### Crystals of three elements: bulk modulus, formation energy, shear modulus and minimum optical phonon frequency

The table below lists the bulk modulus, formation energy, shear modulus and minimum optical phonon frequency of 9 crystals of three elements, as calculated with MACE-MPA-0 in MACE.

```json
[
  {"crystal": "HfTiN2", "structure": "P-6m2", "bulk modulus (GPa)": 261.39, "formation energy (eV/atom)": -1.73, "shear modulus (GPa)": 159.8, "min. optical phonon at Γ (cm⁻¹)": 179.7},
  {"crystal": "Co3Pt3Mo2", "structure": "Pmmm", "bulk modulus (GPa)": 252.25, "formation energy (eV/atom)": -0.06, "shear modulus (GPa)": 129.7, "min. optical phonon at Γ (cm⁻¹)": 81.2},
  {"crystal": "NbMnSi2", "structure": "P2_1", "bulk modulus (GPa)": 148.05, "formation energy (eV/atom)": -0.40, "shear modulus (GPa)": 71.0, "min. optical phonon at Γ (cm⁻¹)": 129.2},
  {"crystal": "Ni5Pd3Si8", "structure": "Pm", "bulk modulus (GPa)": 156.96, "formation energy (eV/atom)": -0.50, "shear modulus (GPa)": 67.4, "min. optical phonon at Γ (cm⁻¹)": 99.7},
  {"crystal": "ScTaO4", "structure": "I-4m2", "bulk modulus (GPa)": 165.08, "formation energy (eV/atom)": -3.37, "shear modulus (GPa)": 55.5, "min. optical phonon at Γ (cm⁻¹)": 93.3},
  {"crystal": "ScZnTl", "structure": "P6_3/mmc", "bulk modulus (GPa)": 75.19, "formation energy (eV/atom)": -0.22, "shear modulus (GPa)": 43.0, "min. optical phonon at Γ (cm⁻¹)": -65.8},
  {"crystal": "HfNb3S8", "structure": "Cmmm", "bulk modulus (GPa)": 89.75, "formation energy (eV/atom)": -0.99, "shear modulus (GPa)": 40.2, "min. optical phonon at Γ (cm⁻¹)": 60.3},
  {"crystal": "VMoTe2", "structure": "P-3m1", "bulk modulus (GPa)": 80.21, "formation energy (eV/atom)": 0.06, "shear modulus (GPa)": 35.7, "min. optical phonon at Γ (cm⁻¹)": -83.8},
  {"crystal": "GaIn3As4", "structure": "P-43m", "bulk modulus (GPa)": 54.24, "formation energy (eV/atom)": -0.26, "shear modulus (GPa)": 22.8, "min. optical phonon at Γ (cm⁻¹)": 54.3}
]
```

A general tendency may be observed here: the higher the shear modulus, the higher, as a rule, the bulk modulus. The tendency does not hold in every case. Compare NbMnSi2 and ScTaO4: the former has the higher shear modulus (71.0 GPa against 55.5 GPa), but its bulk modulus is lower (148.05 GPa against 165.08 GPa). The highest shear modulus in the table belongs to HfTiN2 (159.8 GPa), the lowest to GaIn3As4 (22.8 GPa).

In the table above, a negative frequency denotes an imaginary frequency. Its presence indicates that the structure is not stable in this form.